Calculated mean nearest-neighbour distance, minimum direct gap, maximum zone-centre phonon frequency without LO shift and minimum optical phonon frequency of crystals that contain phosphorus

The table below lists the mean nearest-neighbour distance, minimum direct gap, maximum zone-centre phonon frequency without LO shift and minimum optical phonon frequency of 13 crystals that contain phosphorus, all calculated with PBE in the unnamed code.

```
crystal,structure,mean nearest-neighbour distance (Å),minimum direct gap (eV),"max. phonon at Γ, no LO shift (cm⁻¹)",min. optical phonon at Γ (cm⁻¹)
B6P,R-3m,1.77,2.51,1040.27,328
Na3PO4,I-42m,1.85,4.00,956.43,132
GaAlP2,P3m1,2.38,1.53,425.20,91
AlP,R-3m,2.32,0.76,452.18,89
GaInP2,P-4m2,2.45,0.76,326.08,81
BiPO4,I4_1/amd,1.71,4.49,969.78,75
GaP,R-3m,2.31,1.14,445.43,72
GaInP2,Pmn2_1,2.43,0.81,350.77,63
AlGa2As2P,Pm,2.43,0.99,401.15,61
Ga2In3As2P3,Cm,2.48,0.17,334.75,49
Ga5InAsP5,P3m1,2.40,0.72,368.13,42
BaPI,Cc,2.87,0.33,198.97,33
AsPS4,I-4,2.14,1.19,491.57,18
```

- Sorting the crystals by mean nearest-neighbour distance reveals a general tendency for the minimum direct gap to be smaller where the mean nearest-neighbour distance is larger.
- Comparing AlGa2As2P with AlP shows a departure from the tendency: AlGa2As2P has the larger mean nearest-neighbour distance (2.43 Å versus 2.32 Å) but the larger minimum direct gap (0.99 eV versus 0.76 eV).
- Taking the 7 crystals that contain gallium as one group, their mean minimum direct gap comes to 0.87 eV, against 2.21 eV for all other crystals in the table.